Calculated net spin moments per atom of crystals of two elements

Values: net spin moments per atom of 13 crystals of two elements, obtained from LDA calculations run in Elk. Each structure was first relaxed with PBE. The mean atomic mass is not a calculated result but follows from the formula.

```
crystal   structure  net moment per atom (μB)  mean atomic mass (u)
FePt3    Cu3Au type                      1.02                160.27
FeIr3    Cu3Au type                      0.35                158.13
GdZn      CsCl type                      3.65                111.31
AgRh         P4/mmm                      0.17                105.39
EuO       rock salt                      3.45                 83.98
MnCd      CsCl type                      1.84                 83.67
CeMg      CsCl type                      0.45                 82.21
Ti3Ta         Fm-3m                      0.00                 81.14
FeRh      CsCl type                      2.09                 79.38
Co2Rh     CdI2 type                      0.00                 73.59
TiCo      CsCl type                      0.25                 53.40
AlFe3         Fm-3m                      1.46                 48.63
Mn3Al         Fm-3m                      0.43                 47.95
```

Here net spin moment per atom and mean atomic mass vary without a clear connection.